Calculated formation energy, longitudinal speed of sound and Debye temperature of crystals that contain gold

For this report, the formation energy, longitudinal speed of sound and Debye temperature of 10 crystals that contain gold were calculated with PET-MAD-S 1.6 using UPET 0.3.1, and the results are collected in the following table.

```
crystal	formation energy (eV/atom)	longitudinal speed of sound (km/s)	elastic Debye temperature (K)
InAuPdPt (Pmm2)	-0.365	3.64	226.93
Ag2AuPd (Pmm2)	-0.070	3.56	214.65
Cu3AuSn4 (C2)	-0.017	3.63	213.00
InAuS3 (Cc)	-0.374	2.86	193.09
K6Au2Si3Ge5 (Pm)	-0.260	3.20	191.15
K3NaAu8 (P3m1)	-0.329	2.95	172.52
AuPdSn8 (P2/c)	-0.058	3.08	171.62
BeAuSb (P6_3mc)	0.060	3.20	161.51
Au4IN (I-4m2)	0.555	3.00	151.03
K4AgAuSb2 (C2/m)	-0.572	2.43	127.36
```

- The Debye temperature ranges from 127.36 K for K4AgAuSb2, which has the lowest Debye temperature, up to 226.93 K for InAuPdPt, which has the highest Debye temperature.
- The Debye temperature and the longitudinal speed of sound appear to be linked, since a higher Debye temperature generally comes with a higher longitudinal speed of sound in this set.
- InAuS3 does not follow this trend, however: its Debye temperature is higher than that of BeAuSb (193.09 K against 161.51 K), yet its longitudinal speed of sound, 2.86 km/s, is lower than the 3.20 km/s of BeAuSb.
- Taking only the 3 crystals that contain palladium, the mean Debye temperature is 204.40 K, while for the remaining crystals it is 172.81 K.